Here are 7 crystals that contain strontium. The columns show minimum direct gap and effective electron mass. These are calculated values. The method is PBE+D3(BJ), and the program is VASP. The geometries were not relaxed in this step. They had been relaxed with PBE before. The atomic mass values are not results of the calculations. They follow from the composition in the formula.

| crystal | structure | minimum direct gap (eV) | electron mass (mₑ) | mean atomic mass (u) |
|---|---|---|---|---|
| SrLi8MgB4O12 | P2/m | 4.65 | 0.581 | 15.49 |
| K5Sr2Sb3 | I4/mmm | 0.50 | 0.154 | 73.60 |
| Sr2ClF3 | R3m | 5.85 | 0.498 | 44.61 |
| BaSrLi8B4O12 | Cmmm | 4.07 | 0.617 | 19.83 |
| SrLi8CdB4O12 | P2/m | 3.57 | 0.723 | 18.88 |
| K5Sr2P3 | Fmmm | 0.44 | 0.183 | 46.37 |
| SrCaLi8B4O12 | P2/m | 4.59 | 0.604 | 16.09 |

Compare the mean atomic mass with the effective electron mass. Crystals with a higher mean atomic mass mostly have a smaller effective electron mass. This is a tendency, not a rule. Not every pair fits. BaSrLi8B4O12 has the higher mean atomic mass, 19.83 u compared with 15.49 u for SrLi8MgB4O12. Its effective electron mass, 0.617 mₑ, is larger than the 0.581 mₑ of SrLi8MgB4O12. Among these crystals, SrLi8CdB4O12 has the largest effective electron mass. K5Sr2Sb3 has the smallest one.